Below are the mean nearest-neighbour distance, band gap and density of 7 crystals of space group Pmc2_1 that contain oxygen. Each value was computed with PBEsol in GPAW.

| crystal | mean nearest-neighbour distance (Å) | band gap (eV) | density (g/cm³) |
|---|---|---|---|
| TiVO4 | 1.8178 | 0.00 | 2.82 |
| ZrTiO4 | 1.8925 | 2.81 | 3.05 |
| HfTiO4 | 1.8955 | 2.80 | 4.38 |
| HfVO4 | 1.8690 | 0.00 | 4.67 |
| HfSnO4 | 1.9803 | 2.69 | 5.31 |
| TaSbO5 | 1.9200 | 1.41 | 6.63 |
| BaTi2PbO6 | 2.0325 | 2.06 | 7.09 |

- The mean nearest-neighbour distance ranges from 1.8178 Å for TiVO4 to 2.0325 Å for BaTi2PbO6.
- Crystals with a higher density tend to have a larger mean nearest-neighbour distance.
- HfVO4 and ZrTiO4 run against this tendency. Although the density of HfVO4 is higher, 4.67 g/cm³ as against 3.05 g/cm³, its mean nearest-neighbour distance (1.8690 Å) is smaller than that of ZrTiO4 (1.8925 Å).